**Results for crystals of space group R3m: formation energy and minimum optical phonon frequency**

Below are 14 crystals of space group R3m with their formation energy and minimum optical phonon frequency, as calculated in VASP 6.6.1 with PBEsol. Keep in mind that the mean atomic mass is worked out from the formula alone.

```
crystal     formation energy (eV/atom)  min. optical phonon at Γ (cm⁻¹)  mean atomic mass (u)
SnPb3Te4                         −0.35                               14                 156.3
Bi3Sb5                            0.00                               33                 154.5
Hg5Te2Se2S                       −0.15                               16                 144.8
CuAuI2                           −0.15                               20                 128.6
CdPbTeS                          −0.39                               64                 119.8
MgPbSe2                          −0.71                               20                  97.4
Ga5Sb4As                         −0.14                               34                  91.1
Ga5Sb3P2                         −0.16                               35                  77.6
Zn5Te2Se2S                       −0.54                               33                  77.2
CsBrO3                           −0.79                               72                  52.2
Si3Sn                             0.13                               73                  50.7
MgSnN2                           −0.35                              120                  42.8
YScAl2N4                         −1.51                              130                  30.5
LiCSN                            −0.35                               98                  16.3
```

There is a rough trend that the mean atomic mass is lower where the minimum optical phonon frequency is higher. The trend breaks for CdPbTeS and Zn5Te2Se2S. CdPbTeS has a minimum optical phonon frequency of 64 cm⁻¹ and Zn5Te2Se2S one of 33 cm⁻¹, yet the mean atomic mass is 119.8 u for CdPbTeS and 77.2 u for Zn5Te2Se2S, so higher for CdPbTeS.